**Crystals that contain silicon and their computed volume per atom and density**

Using LAMMPS with Vashishta, the volume per atom and density were calculated for 21 crystals that contain silicon, and the table below presents them side by side. Unlike the other columns, the mean atomic mass is not computed from the calculations. It is fixed by the formula alone.

```
crystal    structure  volume per atom (Å³)  density (g/cm³)  mean atomic mass (u)
SiO2          P6_522                  17.8             1.87                  20.0
SiO2          I4/mmm                  17.4             1.91                  20.0
SiO2           Fd-3m                  17.3             1.93                  20.0
SiO2              C2                  17.2             1.94                  20.0
SiO2        P6_3/mmc                  17.1             1.94                  20.0
SiO2              P1                  16.9             1.97                  20.0
SiO2             R32                  15.6             2.13                  20.0
SiO2           I-42d                  14.5             2.29                  20.0
SiO2              Cc                  14.4             2.31                  20.0
SiO2          C222_1                  14.4             2.31                  20.0
SiO2            P2_1                  14.4             2.32                  20.0
SiO2        P4_32_12                  13.5             2.45                  20.0
SiO2            Pccn                  13.5             2.46                  20.0
SiO2        P4_12_12                  13.5             2.46                  20.0
SiO2          P3_121                  12.6             2.64                  20.0
SiO2          P3_221                  12.6             2.64                  20.0
SiC      zinc blende                  10.3             3.22                  20.0
SiC              R3m                  10.3             3.23                  20.0
SiC             P3m1                  10.3             3.23                  20.0
SiC           P6_3mc                  10.3             3.23                  20.0
SiC         wurtzite                  10.2             3.27                  20.0
```

A general trend links the two properties, in that a larger volume per atom usually comes with a lower density. Density follows directly from two quantities: the mean atomic mass and the volume per atom. Dividing the first, in u, by the second, in Å³, and multiplying by 1.6605 yields the density in g/cm³.

If we separate out the 5 crystals that contain carbon, their mean volume per atom is 10.3 Å³, while the others average 15.2 Å³. SiO2 (P6_522) stands out with a volume per atom of 17.8 Å³, the largest in the table, while the volume per atom of SiC (wurtzite), at 10.2 Å³, is the smallest.